## Computed maximum atomic spin moment and surface energy of selected films with (11-20) faces

This file covers 15 films with (11-20) faces. Their maximum atomic spin moment and surface energy are results of calculations with PBE in Quantum ESPRESSO 7.5, not measured values.

```
crystal         crystal structure   film  max. spin moment of an atom (μB)  surface energy (J/m²)
CrAgSe2(11-20)                R3m  3.8 Å                               2.8                   0.31
MnCrTe2(11-20)                R3m  6.6 Å                               4.1                   0.33
MnCdSe2(11-20)                R3m  6.4 Å                               4.2                   0.34
LiCrSeS(11-20)                R3m  3.6 Å                               2.6                   0.49
VMnBi2(11-20)               P-3m1  8.4 Å                               3.9                   0.73
CoAg(11-20)               WC type  9.5 Å                               1.9                   0.83
FePd(11-20)               WC type  8.2 Å                               3.1                   1.54
CoPd(11-20)                  R-3m  9.4 Å                               2.1                   1.68
NiPd(11-20)                  R-3m  4.0 Å                               0.9                   1.75
Co2Pd(11-20)            CdI2 type  3.9 Å                               2.0                   1.91
CoPt(11-20)                  R-3m  5.4 Å                               2.1                   1.96
CoNiCu(11-20)                P3m1  3.8 Å                               2.0                   2.08
Co2Rh(11-20)            CdI2 type  6.5 Å                               2.0                   2.23
Ni(11-20)                     hcp  7.5 Å                               0.8                   2.23
Ni3Ir(11-20)                 R-3m  5.2 Å                               0.7                   2.36
```

- Within the table, the maximum atomic spin moment is largest for MnCdSe2(11-20), at 4.2 μB, and smallest for Ni3Ir(11-20), at 0.7 μB.
- In general, a higher surface energy is accompanied by a smaller maximum atomic spin moment, with some exceptions.
- The tendency does not hold for CoPt(11-20) and CoAg(11-20). Although the surface energy of CoPt(11-20) is higher (1.96 J/m² compared with 0.83 J/m²), its maximum atomic spin moment, 2.1 μB, is larger than that of CoAg(11-20), 1.9 μB.
- A further exception concerns CoNiCu(11-20) and NiPd(11-20). CoNiCu(11-20) has the higher surface energy (2.08 J/m² against 1.75 J/m²), yet its maximum atomic spin moment is larger (2.0 μB against 0.9 μB).